The formation energy and elastic constant C33 given below for 18 crystals of space group R3m that contain sulfur were obtained from LDA calculations performed with CP2K 2026.2.

\begin{tabular}{lrr}
\hline
crystal & formation energy (eV/atom) & C33 (GPa) \\
\hline
Mo2TeSe2S & -0.624 & 48.4 \\
BiAsTe2S & -0.178 & 43.3 \\
SnPbSeS & -0.495 & 90.7 \\
Al2SeS & -0.845 & 35.3 \\
MgHgS2 & -0.847 & 88.8 \\
In2GeTe3S & -0.297 & 49.3 \\
CdPbSeS & -0.473 & 124.5 \\
Ga4TeSe2S & -0.519 & 31.9 \\
GaInS2 & -0.672 & 39.8 \\
Bi3SbS6 & -0.368 & 54.6 \\
CdHgSeS & -0.404 & 93.0 \\
Sb2Te2S & -0.154 & 63.1 \\
GeBi2Te2S2 & -0.252 & 53.7 \\
BiSb3S6 & -0.324 & 55.5 \\
Hg5Se2S3 & -0.237 & 96.3 \\
MoSeS & -0.892 & 55.0 \\
GeAs2Te3S & -0.071 & 52.6 \\
Hg2TeS & -0.166 & 87.0 \\
\hline
\end{tabular}

Within this set, the elastic constant C33 shows no systematic dependence on the formation energy. Averaged over the 3 crystals that contain germanium, the formation energy is -0.207 eV/atom. For the other crystals the average is -0.480 eV/atom.